For each of 6 crystals with the wurtzite structure, we calculated the Poisson's ratio and lattice parameter c with r2SCAN+rVV10, using VASP 6.6.1.

```
crystal  Poisson's ratio   c (Å)
HgSe              0.3925  7.1307
InP               0.2938  6.8232
InN               0.3272  5.7138
CdTe              0.3584  7.5627
InSb              0.2920  7.5801
InAs              0.2965  7.0603
```

- InSb and HgSe mark the lower and upper limits of the Poisson's ratio, with 0.2920 and 0.3925 respectively.
- Across the table, the lattice parameter c does not follow the Poisson's ratio in any obvious way.
- The Poisson's ratio shows no consistent direction down the group in InN 0.3272, InP 0.2938, InAs 0.2965, InSb 0.2920.